Listed here are 13 crystals of space group Pm-3m that contain fluorine with their lattice parameter a, transverse speed of sound and Grüneisen parameter, calculated with PET-OMAD-S in UPET 0.3.1.

```
crystal  a (Å)  transverse speed of sound (km/s)  Grüneisen parameter at 300 K
KNa3F4    4.88                              3.11                         1.870
BaPb3F8   5.97                              1.66                         2.879
CdPb3F8   5.77                              1.70                         2.646
SrCa3F8   5.51                              3.39                         1.844
CsRb3F4   5.71                              1.81                         1.648
K4HF3     5.36                              2.61                         1.702
Rb3KF4    5.55                              2.04                         1.549
Cs3RbF4   5.88                              1.60                         1.775
CsK3F4    5.53                              2.11                         1.574
RbK3F4    5.40                              2.37                         1.592
Ba3PbF8   6.10                              1.82                         1.807
Na4HF3    4.67                              3.50                         1.695
BaSr3F8   5.86                              2.60                         1.730
```

At 3.50 km/s, the transverse speed of sound of Na4HF3 is the highest in the set. The transverse speed of sound of Cs3RbF4 is the lowest, at 1.60 km/s. There is a tendency for the lattice parameter a to decrease as the transverse speed of sound increases. BaSr3F8 and Rb3KF4 go against this tendency. The transverse speed of sound of BaSr3F8 is higher (2.60 km/s against 2.04 km/s), yet its lattice parameter a is larger (5.86 Å against 5.55 Å). SrCa3F8 and K4HF3 likewise depart from the trend. Of the two, SrCa3F8 has the higher transverse speed of sound (3.39 km/s and 2.61 km/s). The lattice parameter a of SrCa3F8 (5.51 Å) is nonetheless larger than that of K4HF3 (5.36 Å).